The following table reports the density of states near the Fermi level and volume per atom of 10 elemental crystals. All values were computed at the r2SCAN+D4 level with VASP.

```
crystal  structure  DOS within 0.2 eV of the Fermi level (states/eV per atom)  volume per atom (Å³)
K              fcc                                                       0.73                 75.74
K              bcc                                                       0.70                 75.08
Sb             fcc                                                       0.67                 26.66
In           Pm-3m                                                       0.51                 27.88
In             bcc                                                       0.45                 26.23
Na             bcc                                                       0.45                 38.47
Al             fcc                                                       0.34                 15.68
Ag            R-3m                                                       0.26                 17.07
Bi            R-3m                                                       0.07                 35.76
Be             hcp                                                       0.06                  7.86
```

In general, a higher density of states near the Fermi level is accompanied by a larger volume per atom. An exception is In (bcc): its density of states near the Fermi level (0.45 states/eV per atom) is higher than that of Bi (0.07 states/eV per atom), yet its volume per atom (26.23 Å³) is smaller than that of Bi (35.76 Å³). The density of states near the Fermi level is highest for K (fcc) (0.73 states/eV per atom) and lowest for Be (0.06 states/eV per atom).